**Crystals of two elements: density of states near the Fermi level and Fermi velocity**

For 11 crystals of two elements, density of states near the Fermi level and Fermi velocity were calculated with r2SCAN+D3(BJ) in VASP and are tabulated below. Geometries come from an earlier relaxation with PBE+D3(BJ). The mean atomic mass requires no calculation beyond the formula.

```
crystal    structure  DOS within 0.2 eV of the Fermi level (states/eV per atom)  mean atomic mass (u)  mean Fermi velocity (×10⁵ m/s)
GaSe       rock salt                                                      0.394                    74                          10.107
CuCl2      CdI2 type                                                      1.198                    45                           1.268
InSe       rock salt                                                      0.476                    97                           8.569
BiI        rock salt                                                      0.809                   168                          11.091
BiSe       rock salt                                                      0.734                   144                          10.226
CuCl2       fluorite                                                      1.541                    45                           1.735
InS        NiAs type                                                      0.326                    73                           7.497
BiSe       NiAs type                                                      0.500                   144                           8.320
InS         P6_3/mmc                                                      0.465                    73                           5.869
InS        rock salt                                                      0.464                    73                           7.991
BiSe     zinc blende                                                      0.706                   144                           6.485
```

No clear trend links the Fermi velocity to the density of states near the Fermi level for these crystals. Extremes of density of states near the Fermi level: CuCl2 (fluorite) at 1.541 states/eV per atom and InS (NiAs type) at 0.326 states/eV per atom. A mean density of states near the Fermi level of 0.433 states/eV per atom holds for the 4 crystals that contain indium, compared with 0.840 states/eV per atom for the others.